**Worked example on copper-doped crystals: gap between filled and empty levels and substitution energy**

Using VASP with PBE+D3(BJ), the gap between filled and empty levels and substitution energy were calculated for each of 6 copper-doped crystals, and the table records the results.

| crystal | crystal structure | defect | gap between filled and empty levels (eV) | substitution energy (eV) |
|---|---|---|---|---|
| ZnSnTe2 | R3m | Cu-doped, cell of 28 atoms | 0.000 | 0.79 |
| BeI2 | Ibam | Cu-doped, cell of 30 atoms | 0.000 | 1.77 |
| CdMoTeO6 | P-42_1m | Cu-doped, cell of 36 atoms | 0.357 | 2.30 |
| MgZnH4O4 | C2/m | Cu-doped, cell of 40 atoms | 0.829 | 5.47 |
| PbI2 | P6_3mc | Cu-doped, cell of 24 atoms | 0.154 | 2.40 |
| ZnSiN2 | R3m | Cu-doped, cell of 28 atoms | 0.000 | 1.60 |

The table showed a tendency for the gap between filled and empty levels to be larger in crystals whose substitution energy was higher. For Cu-doped PbI2 compared with Cu-doped CdMoTeO6, the tendency was reversed. The substitution energy was 2.40 eV against 2.30 eV, while the gap between filled and empty levels was 0.154 eV against 0.357 eV, so Cu-doped PbI2 had the higher substitution energy and still the smaller gap between filled and empty levels. All defects were taken as neutral. Their energies referred to atoms exchanged with the pure elements.